Crystals that contain magnesium compared by net spin moment per atom, degree of spin polarisation near the Fermi level and formation energy

Listed are 6 crystals that contain magnesium together with their net spin moment per atom, degree of spin polarisation near the Fermi level and formation energy. The values were calculated in VASP 6.6.1 with PBEsol.

```
crystal      structure  net moment per atom (μB)  degree of spin polarisation (%)  formation energy (eV/atom)
MgMn2Co          F-43m                       1.8                            17.38                      0.3719
CeMg2      cubic Laves                       0.3                            65.73                      0.0948
Mg3V2As3           R32                       0.6                             9.23                     -0.0684
MgCo3O4           P3m1                       1.1                            72.15                     -1.1374
MgZn2CuO4           Pm                       0.1                            70.42                     -1.4976
Mg2TaFeO6        Fm-3m                       0.1                            97.18                     -2.0596
```

At the upper end of the formation energy values stands MgMn2Co, with 0.3719 eV/atom. At the lower end stands Mg2TaFeO6, with -2.0596 eV/atom. A tendency can be seen for the degree of spin polarisation near the Fermi level to be lower in those crystals whose formation energy is higher. One departure from this pattern concerns MgMn2Co and Mg3V2As3. The formation energy of MgMn2Co is higher (0.3719 eV/atom against -0.0684 eV/atom), while its degree of spin polarisation near the Fermi level is higher (17.38 % against 9.23 %).